**Crystals that contain molybdenum: calculated density and mean nearest-neighbour distance**

Calculations with PET-OMAD-S in UPET 0.3.1 provided the density and mean nearest-neighbour distance of 10 crystals that contain molybdenum, which are listed in the table below. Unlike the other columns, the mean atomic mass is obtained from the formula rather than from the calculations.

| crystal | density (g/cm³) | mean atomic mass (u) | mean nearest-neighbour distance (Å) |
|---|---|---|---|
| WMo (Pmm2) | 14.97 | 139.9 | 2.7196 |
| TaNbW2Mo2 (Amm2) | 14.30 | 138.9 | 2.7162 |
| TiMo5 (P2/m) | 9.55 | 87.9 | 2.6882 |
| LiMo6Se8 (R-3) | 6.86 | 81.0 | 2.5205 |
| WMoSi2Ge2 (C2/m) | 9.46 | 80.2 | 2.6280 |
| CoMoSi (Amm2) | 8.43 | 61.0 | 2.3947 |
| Zr3AlMo2N6 (P3m1) | 7.47 | 48.0 | 2.1790 |
| MoS3 (ReO3 type) | 3.21 | 48.0 | 2.3166 |
| BaSr3Ca2Mo2O12 (P-4m2) | 5.12 | 43.2 | 2.1374 |
| MoSiC2 (P3m1) | 5.38 | 37.0 | 1.9256 |

Of all entries, WMo shows the largest mean nearest-neighbour distance and MoSiC2 the smallest, with values of 2.7196 Å and 1.9256 Å. For most pairs of crystals, the one with the larger mean nearest-neighbour distance also has the higher mean atomic mass. The comparison of WMoSi2Ge2 with LiMo6Se8 departs from the trend: the mean nearest-neighbour distance is 2.6280 Å for WMoSi2Ge2 and 2.5205 Å for LiMo6Se8, but the mean atomic mass is 80.2 u and 81.0 u, so WMoSi2Ge2 has the lower value. WMo and TiMo5 have nearly the same mean nearest-neighbour distance, 2.7196 Å and 2.6882 Å, but clearly different values of mean atomic mass, 139.9 u and 87.9 u.